### Calculated surface energy, mean nearest-neighbour distance and electron affinity of films that contain arsenic

This table summarizes calculated values of surface energy, mean nearest-neighbour distance and electron affinity for 17 films that contain arsenic. Each value comes from LDA, as implemented in VASP.

<table>
<tr><th>crystal</th><th>crystal structure</th><th>film</th><th>surface energy (J/m²)</th><th>mean nearest-neighbour distance (Å)</th><th>electron affinity (eV)</th></tr>
<tr><td>CeRhAs(010)</td><td>Pnma</td><td>8.6 Å</td><td>1.54</td><td>2.519</td><td>3.909</td></tr>
<tr><td>B3SbAsP(11-20)</td><td>P3m1</td><td>6.8 Å</td><td>1.52</td><td>1.997</td><td>5.060</td></tr>
<tr><td>AlAs(110)</td><td>zinc blende</td><td>10.1 Å</td><td>0.91</td><td>2.428</td><td>4.805</td></tr>
<tr><td>Al2AsP(11-20)</td><td>P3m1</td><td>9.8 Å</td><td>0.89</td><td>2.353</td><td>4.139</td></tr>
<tr><td>Al3AsP2(100)</td><td>Imm2</td><td>3.9 Å</td><td>0.84</td><td>2.303</td><td>3.986</td></tr>
<tr><td>GaIn2AsP2(010)</td><td>Imm2</td><td>18.3 Å</td><td>0.81</td><td>2.417</td><td>4.362</td></tr>
<tr><td>Al3As2P(100)</td><td>I-4m2</td><td>3.9 Å</td><td>0.80</td><td>2.338</td><td>3.983</td></tr>
<tr><td>AlIn2As2P(010)</td><td>Cm</td><td>8.2 Å</td><td>0.75</td><td>2.431</td><td>4.230</td></tr>
<tr><td>In5SbAs2P2(100)</td><td>I-4m2</td><td>6.4 Å</td><td>0.68</td><td>2.581</td><td>4.870</td></tr>
<tr><td>Al3GaSbAs3(010)</td><td>Cm</td><td>4.1 Å</td><td>0.68</td><td>2.412</td><td>3.977</td></tr>
<tr><td>In3AsP2(100)</td><td>Imm2</td><td>4.2 Å</td><td>0.61</td><td>2.486</td><td>3.885</td></tr>
<tr><td>AlIn2SbAs2(010)</td><td>Imm2</td><td>4.3 Å</td><td>0.57</td><td>2.539</td><td>3.985</td></tr>
<tr><td>Ga2In2As3P(11-20)</td><td>R3m</td><td>4.1 Å</td><td>0.56</td><td>2.398</td><td>3.911</td></tr>
<tr><td>GaInSbAs(11-20)</td><td>P3m1</td><td>6.4 Å</td><td>0.46</td><td>2.537</td><td>4.823</td></tr>
<tr><td>GaInAsN(11-20)</td><td>R3m</td><td>5.4 Å</td><td>0.35</td><td>2.129</td><td>4.771</td></tr>
<tr><td>InBAs2(11-20)</td><td>R3m</td><td>5.7 Å</td><td>0.28</td><td>2.127</td><td>4.087</td></tr>
<tr><td>Hg2AsI(11-20)</td><td>R3m</td><td>6.7 Å</td><td>0.19</td><td>2.578</td><td>4.170</td></tr>
</table>

The surface energy does not follow the electron affinity in any recognizable way across these crystals. In terms of electron affinity, the table spans from In3AsP2(100), at 3.885 eV, up to B3SbAsP(11-20), at 5.060 eV. Although the electron affinity of CeRhAs(010) (3.909 eV) is close to that of Ga2In2As3P(11-20) (3.911 eV), the surface energy is quite different: 1.54 J/m² for CeRhAs(010) against 0.56 J/m² for Ga2In2As3P(11-20).